For 7 crystals that contain germanium, the band gap and longitudinal speed of sound were computed with BEEF-vdW using VASP, and the results are given in the table.

```
crystal      structure  band gap (eV)  longitudinal speed of sound (km/s)
RuGeO4            Cmmm            0.0                                7.40
Ti4PdPt3Ge4      P-43m            0.8                                4.76
TaSi3Ge4         P-43m            0.0                                4.57
TiZn2GeO6           R3            2.5                                7.12
W2SiGe3           Amm2            0.0                                5.77
Fe2CoGe          F-43m            0.0                                5.80
Ti4Pd3PtGe4      P-43m            0.6                                4.95
```

Values of the longitudinal speed of sound extend from 7.40 km/s in the case of RuGeO4 to 4.57 km/s in the case of TaSi3Ge4. Knowing the band gap of a crystal in this table gives little indication of its longitudinal speed of sound.